Potassium-doped crystals that contain oxygen, distance to the site's neighbours, change in volume per atom and substitution energy

Here are 9 potassium-doped crystals that contain oxygen. Their distance to the site's neighbours, change in volume per atom and substitution energy were calculated with MACE-MPA-0 in MACE 0.3.16.

```
crystal     crystal structure                     defect  mean distance to neighbours (Å)  change in volume (%)  substitution energy (eV)
CsO2                   I4/mmm  K-doped, cell of 24 atoms                           2.9979                  -3.1                      0.10
Ba2AlOsO6               Fm-3m  K-doped, cell of 30 atoms                           2.8192                  -1.2                      2.59
Rb3CuO2                P2_1/c  K-doped, cell of 24 atoms                           2.8290                  -0.7                     -0.07
Ba2HfTiO6               Fm-3m  K-doped, cell of 40 atoms                           2.9348                  -0.6                      3.27
CsOs2O6                 Fd-3m  K-doped, cell of 36 atoms                           3.1484                  -0.6                      0.18
SrRuO3                   Imma  K-doped, cell of 30 atoms                           2.7003                  -0.4                      2.94
SrSc2O4                  Cmcm  K-doped, cell of 42 atoms                           2.6490                   0.9                      3.18
Ba2MgB6O12                R-3  K-doped, cell of 42 atoms                           2.9906                   2.5                      3.65
SrTiO3                 I4/mcm  K-doped, cell of 40 atoms                           2.3411                   5.9                     12.22
```

At 5.9 %, the change in volume per atom of K-doped SrTiO3 is the largest here. The change in volume per atom of K-doped CsO2, -3.1 %, is the smallest. Crystals with a higher substitution energy mostly have a larger change in volume per atom too. An exception: K-doped Ba2HfTiO6 has a higher substitution energy than K-doped SrRuO3 (3.27 eV, 2.94 eV), and still its change in volume per atom is smaller (-0.6 %, -0.4 %). For the 3 entries that contain strontium, the change in volume per atom averages 2.1 %. The remaining ones average -0.6 %.